For 10 hydrogen interstitials, the maximum atomic spin moment, gap between filled and empty levels and maximum shift of a host atom were calculated in VASP 6.6.1 at the r2SCAN level and are listed below.

| crystal | crystal structure | defect | max. spin moment of an atom (μB) | gap between filled and empty levels (eV) | max. shift of a host atom (Å) |
|---|---|---|---|---|---|
| Al3As2P | I-4m2 | H interstitial, cell of 31 atoms | 0.1 | 0.241 | 1.120 |
| GaAs | zinc blende | H interstitial, cell of 33 atoms | 0.2 | 0.000 | 0.552 |
| Rb3CuO2 | P2_1/c | H interstitial, cell of 25 atoms | 0.1 | 0.165 | 0.413 |
| Ba2HfTiO6 | P4mm | H interstitial, cell of 31 atoms | 0.5 | 0.000 | 0.390 |
| Mg6ZnCdO8 | P2/m | H interstitial, cell of 33 atoms | 0.2 | 0.000 | 0.351 |
| C | diamond | H interstitial, cell of 55 atoms | 0.3 | 0.257 | 0.345 |
| HfTiO4 | Pc | H interstitial, cell of 25 atoms | 0.5 | 0.522 | 0.266 |
| RbLuO2 | R-3m | H interstitial, cell of 29 atoms | 0.1 | 0.240 | 0.204 |
| Ti2SnPb3O9 | P4mm | H interstitial, cell of 31 atoms | 0.3 | 0.292 | 0.122 |
| TaVO5 | Pnma | H interstitial, cell of 29 atoms | 0.4 | 2.284 | 0.024 |

As a general tendency, a larger maximum shift of a host atom goes with a smaller gap between filled and empty levels in this table. One exception: the H interstitial in Al3As2P has the larger maximum shift of a host atom (1.120 Å against 0.351 Å for the H interstitial in Mg6ZnCdO8), yet its gap between filled and empty levels (0.241 eV) is larger than that of the H interstitial in Mg6ZnCdO8 (0.000 eV).